# Mean nearest-neighbour distance, energy above the bulk, density of states near the Fermi level and layer spacing for sheets that contain tungsten

Calculated values (r2SCAN+D3(BJ), the unnamed code) of the mean nearest-neighbour distance, energy above the bulk, density of states near the Fermi level and layer spacing are tabulated for 7 sheets that contain tungsten.

| crystal | mean nearest-neighbour distance (Å) | energy above the bulk (J/m²) | DOS within 0.2 eV of the Fermi level (states/eV per atom) | layer spacing (Å) |
|---|---|---|---|---|
| NaTiWO4 | 2.06 | 0.7 | 0.394 | 10.46 |
| NbWSe2S2 | 2.46 | 0.5 | 0.464 | 6.21 |
| ReW2MoS8 | 2.39 | 0.5 | 0.362 | 6.14 |
| NbWSeS3 | 2.44 | 0.5 | 0.425 | 6.12 |
| TaWMoS6 | 2.41 | 0.5 | 0.288 | 6.07 |
| NbW2S6 | 2.41 | 0.5 | 0.310 | 6.06 |
| Nb2W2MoS10 | 2.41 | 0.5 | 0.329 | 6.05 |

A tendency is seen for the density of states near the Fermi level to be higher in crystals whose layer spacing is larger. An exception is TaWMoS6: its layer spacing is larger than that of Nb2W2MoS10 (6.07 Å against 6.05 Å), yet its density of states near the Fermi level is lower (0.288 states/eV per atom against 0.329 states/eV per atom). Mean layer spacing: 6.11 Å for the 4 crystals that contain niobium, 7.56 Å for all others. A clear difference in the density of states near the Fermi level (0.425 states/eV per atom against 0.288 states/eV per atom) is found between NbWSeS3 and TaWMoS6, despite almost equal layer spacings (6.12 Å against 6.07 Å).